Table of defect formation energy and density of states near the Fermi level for point defects in crystals that contain silicon

Below are the defect formation energy and density of states near the Fermi level of 11 point defects in crystals that contain silicon. All values were calculated with PBEsol using the unnamed code.

<table>
<tr><th>crystal</th><th>crystal structure</th><th>defect</th><th>defect formation energy (eV)</th><th>DOS within 0.4 eV of the Fermi level (states/eV per atom)</th></tr>
<tr><td>NiPdSiGe</td><td>Pm</td><td>Ge-on-Pd antisite (site 1 of 2), cell of 32 atoms</td><td>2.761</td><td>0.33</td></tr>
<tr><td>HfTiSi4</td><td>C2/m</td><td>O interstitial, cell of 37 atoms</td><td>-1.046</td><td>0.29</td></tr>
<tr><td>SiGeSn2</td><td>P3m1</td><td>Sn vacancy (next to 4 Sn), cell of 31 atoms</td><td>0.714</td><td>0.26</td></tr>
<tr><td>TiTaSi4</td><td>Amm2</td><td>Ti-on-Ta antisite, cell of 30 atoms</td><td>-0.990</td><td>0.38</td></tr>
<tr><td>Co3NiSi8</td><td>Cmmm</td><td>Co-on-Si antisite (next to 2 Co and 2 Ni), cell of 24 atoms</td><td>1.419</td><td>0.41</td></tr>
<tr><td>TiNbSi4</td><td>Amm2</td><td>Nb-on-Ti antisite, cell of 30 atoms</td><td>0.614</td><td>0.41</td></tr>
<tr><td>VCoNiSi3</td><td>R3m</td><td>V vacancy (4-fold site), cell of 35 atoms</td><td>1.792</td><td>0.34</td></tr>
<tr><td>Nb2WSi3C6</td><td>P3m1</td><td>C vacancy (site 5 of 6), cell of 47 atoms</td><td>0.709</td><td>0.32</td></tr>
<tr><td>W4Si5Ge3</td><td>Amm2</td><td>Si-on-W antisite (next to 2 Ge and 8 Si), cell of 24 atoms</td><td>4.174</td><td>0.28</td></tr>
<tr><td>NiIr2Si6</td><td>I4/mmm</td><td>Ni-on-Si antisite (next to 2 Ir, 2 Ni and 6 Si), cell of 36 atoms</td><td>1.116</td><td>0.37</td></tr>
<tr><td>Ni3IrSi4</td><td>Pm</td><td>Si-on-Ni antisite (site 1 of 3), cell of 32 atoms</td><td>2.183</td><td>0.31</td></tr>
</table>

With 4.174 eV, the Si-on-W antisite in W4Si5Ge3 has the highest defect formation energy listed, while the O interstitial in HfTiSi4 has the lowest at -1.046 eV. There is no clear link between density of states near the Fermi level and defect formation energy among these crystals. The defects are neutral, and their energies are for atoms exchanged with the pure elements.